Calculated surface energy and mean nearest-neighbour distance of films that contain titanium

The table lists the surface energy and mean nearest-neighbour distance of 7 films that contain titanium. All values were calculated with MACE-MPA-0 in MACE 0.3.16.

| crystal | crystal structure | film | surface energy (J/m²) | mean nearest-neighbour distance (Å) |
|---|---|---|---|---|
| TiNbB2(010) | Amm2 | 4.9 Å | 3.266 | 2.058 |
| HfTiN2(001) | Pmmn | 15.8 Å | 2.270 | 2.170 |
| TiMnCo2(110) | Heusler | 6.2 Å | 2.007 | 2.473 |
| TiAlCo2(110) | P4/mmm | 6.2 Å | 1.894 | 2.462 |
| HfTi3(110) | P4/mmm | 8.5 Å | 1.442 | 2.733 |
| TiAl(110) | Pmmm | 4.7 Å | 1.256 | 2.738 |
| TiRuO4(010) | Cmmm | 13.2 Å | 0.368 | 1.935 |

The surface energy and the mean nearest-neighbour distance show no clear relation in this table. Of all crystals in the table, TiAl(110) has the largest mean nearest-neighbour distance, at 2.738 Å. The smallest mean nearest-neighbour distance belongs to TiRuO4(010), at 1.935 Å.